Ionisation energy and band gap of films with (100) faces

Below are 16 films with (100) faces. For each one the ionisation energy and band gap were calculated with HSE06@PBE, using GPAW 26.7.0. Before these calculations, the structures had been relaxed with PBEsol.

```
crystal          crystal structure    film  ionisation energy (eV)  band gap (eV)
BaZnAsF(100)                P4/nmm   6.3 Å                   3.889           1.26
ZnPbPF(100)                 P4/nmm   5.9 Å                   5.239           1.37
Al5AsP4(100)                   I-4   4.4 Å                   5.526           0.66
Zn2HgTe2Se(100)               Imm2   6.4 Å                   5.675           2.03
Al2InAs3(100)                I-4m2   4.1 Å                   5.698           2.26
AlIn2P3(100)                 I-4m2   8.1 Å                   5.763           1.95
Zn5Te2S3(100)                   C2  17.8 Å                   5.987           2.04
Zn5Te2Se3(100)                Imm2   6.2 Å                   6.065           2.62
Ag2Se(100)                    Cmcm   4.6 Å                   6.240           2.75
Ga2InN3(100)                Cmc2_1   9.9 Å                   6.849           2.32
ZrO2(100)                 P4_2/nmc  10.8 Å                   6.967           5.37
ZnCdO2(100)                 Pmn2_1   6.8 Å                   7.242           2.41
Li2SnO3(100)                Cmc2_1   5.0 Å                   7.509           4.13
Al2O3(100)                    C2/m  17.2 Å                   8.191           6.18
GeO2(100)                 P4_12_12   7.4 Å                   8.915           4.58
AlPO4(100)                     I-4   7.6 Å                   9.775           5.60
```

The ionisation energy and the band gap mostly rise together. A crystal with a higher ionisation energy usually has a larger band gap. Compare Ga2InN3(100) and Zn5Te2Se3(100). The ionisation energy is higher for Ga2InN3(100), 6.849 eV against 6.065 eV. Still, the band gap of Ga2InN3(100) is smaller, 2.32 eV against 2.62 eV. Compare Ga2InN3(100) with ZrO2(100). The ionisation energy is almost equal, 6.849 eV and 6.967 eV. But the band gap is 2.32 eV for Ga2InN3(100) and 5.37 eV for ZrO2(100). Of all the crystals, Al2O3(100) has the largest band gap. It is 6.18 eV. At the other end stands Al5AsP4(100), with 0.66 eV.